**On the Debye temperature, volume per atom, longitudinal speed of sound and density of crystals of space group P1**

For 9 crystals of space group P1, the table gives the Debye temperature, volume per atom, longitudinal speed of sound and density. The values come from calculations with PET-OMAD-S, carried out in UPET. These calculations say nothing about whether every crystal listed can be made. A few exist only on paper.

```
crystal        elastic Debye temperature (K)  volume per atom (Å³)  longitudinal speed of sound (km/s)  density (g/cm³)
Sr4Hf4Pb4BiAs                          168.6                28.124                                2.89            9.182
Ga7Sb3As2P2                            296.6                24.106                                4.52            5.241
AlGa3In8P12                            315.5                23.570                                5.03            4.481
Cd2SiGeAsP3                            320.1                22.163                                5.05            4.621
AlGa2In3AsP5                           322.4                23.095                                5.08            4.438
Al3GaIn8P12                            324.0                23.595                                5.20            4.225
Al3Ga2InAs4P2                          338.5                22.780                                5.22            4.233
Si5GeSn2                               344.7                23.523                                5.37            3.975
TaNbMo2As8                             390.1                17.138                                5.31            8.600
```

On the whole, the crystals with the higher longitudinal speed of sound are also those with the higher Debye temperature. Si5GeSn2 and TaNbMo2As8 form an exception. The longitudinal speed of sound of Si5GeSn2 (5.37 km/s) is higher than that of TaNbMo2As8 (5.31 km/s). Even so, the Debye temperature of Si5GeSn2 (344.7 K) is lower than that of TaNbMo2As8 (390.1 K).